For 9 crystals of space group Fd-3m, the elastic constant C11 and Young's modulus were calculated with r2SCAN, using VASP 6.6.1. The results are gathered in the table below.

\begin{tabular}{lrr}
\hline
crystal & C11 (GPa) & Young's modulus (GPa) \\
\hline
SnTe2 & 38 & 28.8 \\
ZrS2 & 73 & 73.6 \\
HfS2 & 81 & 81.6 \\
TiS2 & 87 & 84.2 \\
WS2 & 151 & 134.9 \\
SnO2 & 149 & 147.5 \\
MnO2 & 187 & 185.9 \\
TiO2 & 189 & 193.9 \\
TaW & 385 & 213.2 \\
\hline
\end{tabular}

The Young's modulus ranges from 28.8 GPa for SnTe2 to 213.2 GPa for TaW. There is a tendency in the table for the elastic constant C11 to be higher where the Young's modulus is higher.

An exception is SnO2. Its Young's modulus (147.5 GPa) is higher than that of WS2 (134.9 GPa), while its elastic constant C11 (149 GPa) is lower than that of WS2 (151 GPa). Consider TiS2 84.2 GPa, ZrS2 73.6 GPa, HfS2 81.6 GPa. One element is replaced by the next one down the same group, yet the Young's modulus shows no steady trend along the way.